The following table summarises electron affinity, minimum direct gap and ionisation energy for 17 films that contain germanium. The values were computed in GPAW at the HSE06@PBE level. Structures relaxed previously with PBEsol were used for these calculations.

| crystal | crystal structure | film | electron affinity (eV) | minimum direct gap (eV) | ionisation energy (eV) |
|---|---|---|---|---|---|
| Ge3Sn2Te3S2(010) | Cm | 6.2 Å | 3.98 | 0.7 | 4.574 |
| Si5Ge2C3(100) | C2 | 15.3 Å | 4.07 | 0.9 | 4.941 |
| Ge5Te3S2(010) | Cm | 6.0 Å | 4.02 | 0.9 | 4.921 |
| Ge3Te2S(010) | Cm | 6.1 Å | 4.07 | 1.0 | 4.880 |
| Si3Ge(010) | Imm2 | 19.2 Å, H-capped | 3.61 | 1.1 | 4.658 |
| Si3GeF(010) | – | 13 Å, H-capped, F at the surface | 6.11 | 1.2 | 7.166 |
| Si3GeH(010) | – | 13 Å, H-capped, H at the surface | 3.59 | 1.3 | 4.742 |
| GeSnS2(010) | Cm | 7.8 Å | 3.64 | 1.4 | 4.999 |
| Si3GeSn2(100) | Imm2 | 8.2 Å, H-capped | 3.31 | 1.5 | 4.824 |
| Si3Ge2Sn(010) | Imm2 | 8.1 Å, H-capped | 3.23 | 1.5 | 4.757 |
| Si2GeN4(010) | P2_1/m | 4.5 Å | 4.85 | 2.0 | 6.768 |
| PbGeO3(001) | C2/m | 13.4 Å | 3.96 | 2.3 | 6.221 |
| ZrGeO4(010) | Cmmm | 16.7 Å | 5.62 | 2.9 | 8.506 |
| CaGeN2(110) | I-42d | 7.7 Å | 2.24 | 3.2 | 5.389 |
| GeS2(110) | I-42d | 11.8 Å | 4.24 | 3.2 | 7.396 |
| GeO2(100) | rutile | 8.9 Å | 5.88 | 3.9 | 9.821 |
| SiGeO4(010) | Pc | 14.1 Å | 4.50 | 4.9 | 9.401 |

A general tendency is seen: as the ionisation energy becomes higher, the minimum direct gap mostly becomes larger too. An exception is seen for Si5Ge2C3(100) and Si3GeH(010): Si5Ge2C3(100) has the higher ionisation energy of the two (4.941 eV against 4.742 eV), yet its minimum direct gap is smaller (0.9 eV against 1.3 eV).